# Computed values of density and mean nearest-neighbour distance for crystals of three elements

For 8 crystals of three elements, the density and mean nearest-neighbour distance were computed at the MACE-MPA-0 level with MACE. The results are collected in the table.

```
crystal      structure  density (g/cm³)  mean nearest-neighbour distance (Å)
GaAlN2          Pca2_1            4.631                                 1.91
NaAg4Cl5          C2/m            4.674                                 2.81
Al2BiSb          P-4m2            5.080                                 2.72
NbInC2          P6_3mc            6.077                                 2.09
TbMgPb    half-Heusler            7.482                                 3.04
Zr4TaC5         I4/mmm            7.902                                 2.30
Co3Cu4Pt          P3m1           10.572                                 2.53
WMo2N3        P6_3/mmc           11.611                                 2.18
```

Among the crystals listed, TbMgPb has the largest mean nearest-neighbour distance, at 3.04 Å, and GaAlN2 the smallest, at 1.91 Å. The values in the table give no indication of a clear link between the density and the mean nearest-neighbour distance. Although GaAlN2 and NaAg4Cl5 have almost equal densities, 4.631 g/cm³ and 4.674 g/cm³, their mean nearest-neighbour distances are clearly different, at 1.91 Å and 2.81 Å.